# Crystals that contain aluminium, calculated Fermi velocity, maximum zone-centre phonon frequency without LO shift and band gap

The Fermi velocity, maximum zone-centre phonon frequency without LO shift and band gap given here for 6 crystals that contain aluminium were calculated, with vdW-DF-cx as the method and SIESTA 5.4.2 as the code.

```
crystal                mean Fermi velocity (×10⁵ m/s)  max. phonon at Γ, no LO shift (cm⁻¹)  band gap (eV)
AlCu (P4/mmm)                                   9.433                                   282          0.000
AlIr (CsCl type)                                4.012                                   299          0.000
CaAl2 (P6/mmm)                                  7.428                                   352          0.000
LiMgAl (half-Heusler)                           9.005                                   398          0.000
AlAsPN (P-6m2)                                  3.092                                   462          0.000
AlAuBrN (R3m)                                   2.953                                   716          0.000
```

As a rule, the maximum zone-centre phonon frequency without LO shift tends to be lower where the Fermi velocity is higher. Compare LiMgAl and AlIr: LiMgAl has a higher Fermi velocity, 9.005 ×10⁵ m/s against 4.012 ×10⁵ m/s, and still its maximum zone-centre phonon frequency without LO shift of 398 cm⁻¹ is higher than the 299 cm⁻¹ of AlIr.